The table below lists the minimum direct gap and ionisation energy of 10 films that contain tellurium, all calculated with HSE06@PBE in GPAW 26.7.0. The atomic positions and cell shapes had already been relaxed with PBEsol before the present calculations.

```
crystal             crystal structure                    film  minimum direct gap (eV)  ionisation energy (eV)
CaPbTeSe(11-20)                     –  9 Å, Se at the surface                     2.20                     4.9
Ge4SnTe5(010)                      Cm                   4.2 Å                     0.80                     4.5
Sn2PbTe2Se(11-20)                P3m1                   4.4 Å                     1.45                     4.9
YAgTe2(100)                   P-42_1m                   3.5 Å                     1.96                     5.5
TlBiTe2(11-20)                   R-3m                   9.0 Å                     1.32                     4.7
MgZn2Te3(11-20)                  P3m1                   4.4 Å                     3.33                     6.0
Ge3Sn3Te3SeS2(010)                 Cm                   6.2 Å                     0.94                     4.7
Zn2HgTe3(11-20)                  P3m1                   8.8 Å                     2.03                     5.5
MgCdTe2(110)                    I-42d                   9.1 Å                     2.73                     6.0
CsInTe3(010)                   P2_1/c                  19.9 Å                     1.83                     4.7
```

The largest minimum direct gap in the table belongs to MgZn2Te3(11-20) (3.33 eV), the smallest to Ge4SnTe5(010) (0.80 eV). On the whole, the ionisation energy is higher where the minimum direct gap is larger. CaPbTeSe(11-20) and YAgTe2(100) go against this trend. CaPbTeSe(11-20) has the larger minimum direct gap of the two (2.20 eV against 1.96 eV), yet its ionisation energy, 4.9 eV, is lower than that of YAgTe2(100), 5.5 eV.